## Formation energy, minimum optical phonon frequency, maximum zone-centre phonon frequency without LO shift and minimum direct gap across crystals that contain phosphorus

We calculate the formation energy, minimum optical phonon frequency, maximum zone-centre phonon frequency without LO shift and minimum direct gap of 9 crystals that contain phosphorus with rev-vdW-DF2 in VASP 6.6.1 and collect the values in the table below.

```
crystal	structure	formation energy (eV/atom)	min. optical phonon at Γ (cm⁻¹)	max. phonon at Γ, no LO shift (cm⁻¹)	minimum direct gap (eV)
GaBAsP	R3m	-0.1123	98.5	698	1.1
AsP5	Cm	0.0322	87.2	453	0.3
AlGaSbP	Pmm2	-0.2668	72.4	388	0.3
GeSnPI	Pmn2_1	-0.2999	35.8	337	1.0
B3PN2	R32	-0.6685	26.2	1227	2.0
GeSnPCl	Pmn2_1	-0.3450	-37.3	330	1.2
LiPO3	R3m	-2.0836	-53.2	1239	3.3
AgPO3	R3m	-1.3248	-129.3	1167	1.5
B4PN3	P-6m2	-0.3124	-477.9	1646	0.2
```

The table shows a tendency for the minimum optical phonon frequency to increase with the formation energy. B4PN3 breaks the pattern relative to B3PN2. Its formation energy is higher (-0.3124 eV/atom against -0.6685 eV/atom), and still its minimum optical phonon frequency is lower (-477.9 cm⁻¹ against 26.2 cm⁻¹). Of all entries, AsP5 reaches the highest formation energy (0.0322 eV/atom), while LiPO3 stays at the lowest (-2.0836 eV/atom).

Read each negative frequency in the table as an imaginary one. An imaginary mode means the structure does not hold in this form.